The table lists the density of states near the Fermi level, change in volume per atom and substitution energy of 12 silver-doped crystals, which we calculate with r2SCAN in the unnamed code.

| crystal | crystal structure | defect | DOS within 0.4 eV of the Fermi level (states/eV per atom) | change in volume (%) | substitution energy (eV) |
|---|---|---|---|---|---|
| MgPd2Pt5 | I4/mmm | Ag-doped, cell of 32 atoms | 0.87 | 0.4 | 0.18 |
| Au3Pt5 | I4/mmm | Ag-doped, cell of 32 atoms | 0.81 | -0.1 | -0.28 |
| Ti2Pd | I4/mmm | Ag-doped, cell of 27 atoms | 0.71 | 0.8 | 1.53 |
| Ti2Cu | I4/mmm | Ag-doped, cell of 27 atoms | 0.65 | 1.5 | 0.48 |
| Ta2Si | I4/mcm | Ag-doped, cell of 24 atoms | 0.51 | 0.1 | 2.36 |
| MgPt5P | P4/mmm | Ag-doped, cell of 28 atoms | 0.47 | 0.6 | 3.06 |
| TiAlCu2 | Heusler | Ag-doped, cell of 32 atoms | 0.41 | 1.5 | 0.80 |
| Cu3Pt | Cu3Au type | Ag-doped, cell of 32 atoms | 0.37 | 0.4 | 0.80 |
| NiPdSi2 | Pmn2_1 | Ag-doped, cell of 32 atoms | 0.29 | 0.8 | 2.32 |
| Pt2Si | I4/mmm | Ag-doped, cell of 24 atoms | 0.26 | 0.9 | 1.83 |
| CoCuSi4 | R-3m | Ag-doped, cell of 24 atoms | 0.26 | 3.3 | 1.69 |
| CaCuO2 | P4/mmm | Ag-doped, cell of 32 atoms | 0.24 | 0.3 | 6.71 |

The table shows a tendency for the density of states near the Fermi level to decrease as the substitution energy increases. A case that does not fit is the comparison of Ag-doped MgPt5P (substitution energy 3.06 eV, density of states near the Fermi level 0.47 states/eV per atom) with Ag-doped CoCuSi4 (substitution energy 1.69 eV, density of states near the Fermi level 0.26 states/eV per atom), where the higher substitution energy is accompanied by a higher density of states near the Fermi level. Ag-doped Ta2Si and Ag-doped Cu3Pt contradict the tendency too. The substitution energy is 2.36 eV for Ag-doped Ta2Si and 0.80 eV for Ag-doped Cu3Pt, so Ag-doped Ta2Si has the higher substitution energy, yet the density of states near the Fermi level of Ag-doped Ta2Si, at 0.51 states/eV per atom, is higher than the value of 0.37 states/eV per atom for Ag-doped Cu3Pt. The substitution energy spans from -0.28 eV for Ag-doped Au3Pt5 to 6.71 eV for Ag-doped CaCuO2.